Crystals of space group I4/mmm that contain nitrogen: transverse speed of sound and elastic constant C13 from calculation

The values in the table are the transverse speed of sound and elastic constant C13 of 10 crystals of space group I4/mmm that contain nitrogen, each calculated with PET-OMat-S in UPET 0.3.1.

```
crystal   transverse speed of sound (km/s)  C13 (GPa)
YIn4N5                                3.51     115.28
Zr2Ta3N5                              2.61     158.91
Hf4CN3                                3.42     115.07
Nb4CrN5                               3.93     138.44
Sc5In2N7                              4.76     112.88
Ca2PbN2                               3.05      39.71
Ti4CN3                                5.81     133.70
Zr4CN3                                4.58     111.41
Zr2Nb3N5                              3.64     139.11
Cr4N3                                 4.19      33.14
```

The elastic constants C13 did not follow the transverse speeds of sound in any evident way.